I used SevenNet with SevenNet-l3i5 to calculate the longitudinal speed of sound, Poisson's ratio and Debye temperature of 8 crystals of space group Amm2. The table collects the results. I cannot tell from these calculations whether every crystal listed here can be made. Some are known only on paper.

| crystal | longitudinal speed of sound (km/s) | Poisson's ratio | elastic Debye temperature (K) |
|---|---|---|---|
| K4Ag2SbAs | 2.719 | 0.30 | 150.17 |
| Ga4SbP3 | 4.848 | 0.27 | 319.03 |
| Zr2HfNbO8 | 5.498 | 0.39 | 344.38 |
| ZrTa3Si8 | 5.675 | 0.34 | 372.63 |
| Al4SbP3 | 6.160 | 0.28 | 396.40 |
| Sr2HfTiO6 | 6.188 | 0.27 | 485.94 |
| K2NbSbO6 | 7.188 | 0.22 | 599.59 |
| B4SbP3 | 8.752 | 0.29 | 673.70 |

Every crystal keeps its place when the table is sorted by Debye temperature instead of longitudinal speed of sound.